Table of band gaps for crystals of space group P2_1/c

The table lists band gaps for 13 crystals of space group P2_1/c, calculated at the WC level with SIESTA 5.4.2. Before these calculations, all structures had been relaxed with PBEsol. The formula alone fixes the mean atomic mass, so this column is not a computed result.

```
crystal    band gap (eV)  mean atomic mass (u)
HfVO4                0.0                  48.9
Al9Pt2               0.0                  57.5
PdPtSe4              0.0                 102.9
Mn2AsP               0.0                  53.9
CaGa2As2             1.0                  65.9
SrGa2As2             1.0                  75.4
BaGa2As2             1.3                  85.3
CsBSe3               1.6                  76.1
SnSiO4               1.9                  35.1
SiGeO4               2.8                  27.5
ZrHfO4               3.6                  55.6
BaLa2HfO6            3.6                  69.0
La2ScInO6            4.2                  53.4
```

The table gives no sign of a systematic relation between mean atomic mass and band gap. The mean atomic mass barely separates Mn2AsP (53.9 u) from La2ScInO6 (53.4 u). The band gap does: 0.0 eV against 4.2 eV. The band gaps here come from WC, which usually gives smaller values than measurement.